This table records the calculated change in volume per atom and distance to the site's neighbours for 9 point defects in crystals that contain mercury. All calculations were done with MACE-MPA-0 in MACE 0.3.16.

| crystal | crystal structure | defect | change in volume (%) | mean distance to neighbours (Å) |
|---|---|---|---|---|
| CdHgS2 | Cm | Cu-doped, cell of 36 atoms | -1.95 | 2.343 |
| Cd3HgSeS3 | R3m | Al-doped, cell of 32 atoms | -1.44 | 2.359 |
| KHgAs | P6_3/mmc | Ga-doped, cell of 24 atoms | -1.12 | 2.529 |
| HgPt3 | Cu3Au type | Au-doped, cell of 32 atoms | -0.58 | 2.849 |
| Zn3Cd2Hg3S8 | P3m1 | 11.1% Au | 0.70 | 2.543 |
| HgZnTe2 | P-4m2 | 25% Bi | 0.79 | 2.811 |
| ZnHgTeSe | Pmm2 | 12.5% I | 1.49 | 3.034 |
| HgCdSe2 | Pmn2_1 | 6.25% Bi | 1.52 | 2.844 |
| Hg2TeS | R3m | Sb-doped, cell of 28 atoms | 1.73 | 2.816 |

The distance to the site's neighbours ranged from 2.343 Å for Cu-doped CdHgS2 to 3.034 Å for ZnHgTeSe with 12.5% I, so these two crystals had the smallest and the largest distance to the site's neighbours in the set. Crystals with a larger change in volume per atom mostly had a larger distance to the site's neighbours as well. Against this tendency, HgZnTe2 with 25% Bi had a larger change in volume per atom than Au-doped HgPt3 (0.79 % against -0.58 %) but a distance to the site's neighbours that was smaller (2.811 Å against 2.849 Å). Likewise, ZnHgTeSe with 12.5% I had a distance to the site's neighbours of 3.034 Å while Sb-doped Hg2TeS had one of 2.816 Å, which was smaller, even though Sb-doped Hg2TeS had the larger change in volume per atom (1.73 % against 1.49 %). Averaged over the 3 crystals that contain tellurium, the distance to the site's neighbours was 2.887 Å. For the other crystals, the mean was 2.578 Å.